# Calculated density of states near the Fermi level and volume per atom across crystals that contain tantalum

For 7 crystals that contain tantalum, we calculate the density of states near the Fermi level and volume per atom with PBE, running the calculations in CP2K 2026.2, and collect the results in the table below. The mean atomic mass does not come from the calculations. It follows directly from the chemical formula.

| crystal | mean atomic mass (u) | DOS within 0.2 eV of the Fermi level (states/eV per atom) | volume per atom (Å³) |
|---|---|---|---|
| TaCrWC (P-3m1) | 107.20 | 0.87 | 13.11 |
| LuTaS2 (R-3m) | 105.01 | 0.69 | 17.45 |
| Ti2TaPd3Ge3 (Amm2) | 90.43 | 0.51 | 16.05 |
| Ta2Nb2WP5 (R-3m) | 88.64 | 0.71 | 16.16 |
| Ta3NbC4 (C2/m) | 85.47 | 0.33 | 11.10 |
| TaVCN (P3m1) | 64.48 | 0.66 | 10.10 |
| Sr2TiTaO6 (P4/mmm) | 50.01 | 0.22 | 12.86 |

Crystals with a higher mean atomic mass mostly have a higher density of states near the Fermi level as well. Compare LuTaS2 with Ta2Nb2WP5. The mean atomic mass is higher for LuTaS2, 105.01 u against 88.64 u, and still the density of states near the Fermi level of LuTaS2 is lower: 0.69 states/eV per atom against 0.71 states/eV per atom. Between Sr2TiTaO6, at 0.22 states/eV per atom, and TaCrWC, at 0.87 states/eV per atom, lie the densities of states near the Fermi level of all the other crystals.